### Computed volume per atom and formation energy of crystals of space group C222

Using VASP and PBEsol, the volume per atom and formation energy were calculated for 15 crystals of space group C222. The results are tabulated below.

| crystal | volume per atom (Å³) | formation energy (eV/atom) |
|---|---|---|
| Ti2NbVO8 | 11.6 | -2.8626 |
| ZrGe2SnO8 | 12.3 | -2.0942 |
| Zr2HfGeO8 | 13.2 | -3.0594 |
| Ti3TaSi8 | 13.9 | -0.6545 |
| Ti2TaVSi4Ge4 | 14.4 | -0.4847 |
| Y2TaNbO8 | 14.6 | -3.2337 |
| TaV2Ge6 | 14.8 | -0.2700 |
| ZrTi2TaSi4Ge4 | 15.3 | -0.5454 |
| Ti8SeC2S | 15.6 | -0.5345 |
| TiAl8Pt3 | 16.5 | -0.5006 |
| Ga8AgPt | 17.7 | -0.1332 |
| Sr2AuPd3Ge4 | 19.8 | -0.6825 |
| Al3AsP2 | 21.2 | -0.5231 |
| Al5InSb2As4 | 25.8 | -0.2644 |
| Sn2Te6C | 41.9 | 0.5084 |

In general, the formation energy rises with the volume per atom, though not in every case. A case that does not fit is the comparison of Sr2AuPd3Ge4 (volume per atom 19.8 Å³, formation energy -0.6825 eV/atom) with Ti2TaVSi4Ge4 (volume per atom 14.4 Å³, formation energy -0.4847 eV/atom), where the larger volume per atom is accompanied by a lower formation energy. Averaged over the 4 crystals that contain oxygen, the volume per atom is 12.9 Å³. The remaining crystals average 19.7 Å³. The largest volume per atom in the table belongs to Sn2Te6C (41.9 Å³), and the smallest to Ti2NbVO8 (11.6 Å³). Ti2TaVSi4Ge4 and Y2TaNbO8 have nearly the same volume per atom (14.4 Å³ and 14.6 Å³) but clearly different formation energies (-0.4847 eV/atom and -3.2337 eV/atom).